Calculations with r2SCAN in the unnamed code gave the distance to the site's neighbours, substitution energy and change in volume per atom of 10 tin-doped crystals that contain bismuth, which are listed here.

```
crystal    crystal structure                      defect  mean distance to neighbours (Å)  substitution energy (eV)  change in volume (%)
La2BiO2               I4/mmm  Sn-doped, cell of 25 atoms                             3.94                       0.8                   0.3
La4BiSb                 I4mm  Sn-doped, cell of 30 atoms                             3.41                       1.0                   0.4
Pb2Bi2Te5                 Cm  Sn-doped, cell of 36 atoms                             3.15                       0.3                  −0.7
MnBi2Se4                C2/m  Sn-doped, cell of 28 atoms                             3.14                       0.2                  −1.1
YScPt2Bi2              P-4m2  Sn-doped, cell of 24 atoms                             2.75                      −0.4                  −0.5
GaBi             zinc blende  Sn-doped, cell of 32 atoms                             2.64                       0.1                  −0.8
AlGaBi2O6                 R3  Sn-doped, cell of 40 atoms                             2.30                       0.6                  −0.7
BaBiO3                   R-3  Sn-doped, cell of 30 atoms                             2.08                      −2.0                  −2.3
V3Bi3N8                   Pm  Sn-doped, cell of 28 atoms                             2.06                       4.3                   0.7
B3BiO6                    C2  Sn-doped, cell of 40 atoms                             2.01                       4.8                   6.2
```

As a rule, though with exceptions, the crystals with a higher substitution energy also have a larger change in volume per atom. Sn-doped MnBi2Se4 and Sn-doped YScPt2Bi2 run against this tendency: Sn-doped MnBi2Se4 has the higher substitution energy (0.2 eV against −0.4 eV), yet its change in volume per atom is smaller (−1.1 % against −0.5 %). At 4.8 eV, the substitution energy of Sn-doped B3BiO6 is the highest in the set. That of Sn-doped BaBiO3, −2.0 eV, is the lowest.